**Point defects in crystals that contain aluminium compared by substitution energy, distance to the site's neighbours and change in volume per atom**

For 19 point defects in crystals that contain aluminium we give the substitution energy, distance to the site's neighbours and change in volume per atom. All values were computed with PET-OMat-S using UPET.

| crystal | crystal structure | defect | substitution energy (eV) | mean distance to neighbours (Å) | change in volume (%) |
|---|---|---|---|---|---|
| MgZnAl4S8 | F-43m | Ni-doped, cell of 28 atoms | 2.58 | 2.39 | -0.707 |
| Sr3AlO4F | I4/mcm | Cd-doped, cell of 36 atoms | 6.91 | 2.16 | 4.598 |
| Al4Ni3Rh | P4/mmm | Mn-doped, cell of 32 atoms | 0.89 | 2.48 | 0.173 |
| AlGa3O6 | Cm | In-doped, cell of 30 atoms | 1.53 | 2.04 | 2.525 |
| Al3GaSb2As2 | Fmm2 | Si-doped, cell of 32 atoms | 0.97 | 2.54 | -0.396 |
| Al2GaInN4 | Pm | Mg-doped, cell of 32 atoms | 1.93 | 2.11 | 1.574 |
| Al3GaO6 | R3 | Si-doped, cell of 40 atoms | 2.46 | 1.84 | -1.193 |
| LaY2AlO6 | R3 | Bi-doped, cell of 30 atoms | 6.12 | 2.39 | 0.880 |
| AlCuS2 | I-42d | Ga-doped, cell of 32 atoms | 0.97 | 2.31 | 0.268 |
| NbAl3 | I4/mmm | Sn-doped, cell of 36 atoms | 1.32 | 2.90 | 1.416 |
| Al3Ni2 | P-3m1 | Co-doped, cell of 45 atoms | 0.37 | 2.53 | -0.036 |
| Y2AlSi2 | Immm | Zn-doped, cell of 35 atoms | 0.79 | 2.54 | 0.463 |
| AlFeCo2 | Heusler | Ga-doped, cell of 32 atoms | -0.17 | 2.49 | 0.480 |
| AlFe | CsCl type | Sn-doped, cell of 32 atoms | 1.46 | 2.56 | 1.781 |
| AlIn2Sb3 | P3m1 | Mg-doped, cell of 36 atoms | -0.01 | 2.80 | -0.457 |
| Al4As3P | Pmm2 | Ge-doped, cell of 32 atoms | 1.68 | 2.45 | 0.558 |
| GaAlN2 | P3m1 | Ge-doped, cell of 48 atoms | 6.20 | 2.27 | 3.512 |
| ZnAlGaSe4 | I-4 | Cd-doped, cell of 35 atoms | 0.82 | 2.66 | 1.026 |
| ScAlO3 | R32 | Ga-doped, cell of 40 atoms | 2.88 | 2.04 | 0.846 |

There is a general tendency for the substitution energy to decrease as the distance to the site's neighbours increases. Compare Sn-doped NbAl3 with Ga-doped AlFeCo2: the distance to the site's neighbours is 2.90 Å and 2.49 Å respectively, so Sn-doped NbAl3 has the larger distance to the site's neighbours, yet its substitution energy is higher (1.32 eV against -0.17 eV). The highest substitution energy belongs to Cd-doped Sr3AlO4F (6.91 eV) and the lowest to Ga-doped AlFeCo2 (-0.17 eV). Defect energies here are for neutral defects, with atoms exchanged with the pure elements.